Each of the 6 crystals of space group P2 that contain carbon in the table was calculated with PBE in VASP, and the columns give the resulting lattice parameter b, lattice parameter a and density.

| crystal | b (Å) | a (Å) | density (g/cm³) |
|---|---|---|---|
| SiGeCO6 | 5.3834 | 4.853 | 3.1 |
| TaSi2Ge2PbC2 | 5.4406 | 4.903 | 6.9 |
| SiSnCO6 | 5.5118 | 4.800 | 3.5 |
| TiSiCO6 | 5.5703 | 4.788 | 2.5 |
| GePbCO6 | 5.6641 | 4.826 | 5.0 |
| Ta2SiGe2PbC2 | 5.8057 | 5.227 | 8.2 |

Of all entries, Ta2SiGe2PbC2 has the largest lattice parameter a, 5.227 Å, and TiSiCO6 the smallest, 4.788 Å. Crystals with a higher density mostly have a larger lattice parameter a as well, though not without exception. Compare SiSnCO6 and SiGeCO6: the density is 3.5 g/cm³ for SiSnCO6 and 3.1 g/cm³ for SiGeCO6, yet the lattice parameter a of SiSnCO6, 4.800 Å, is smaller than that of SiGeCO6, 4.853 Å. The mean lattice parameter a is 4.985 Å among the 3 crystals that contain lead and 4.814 Å among the others.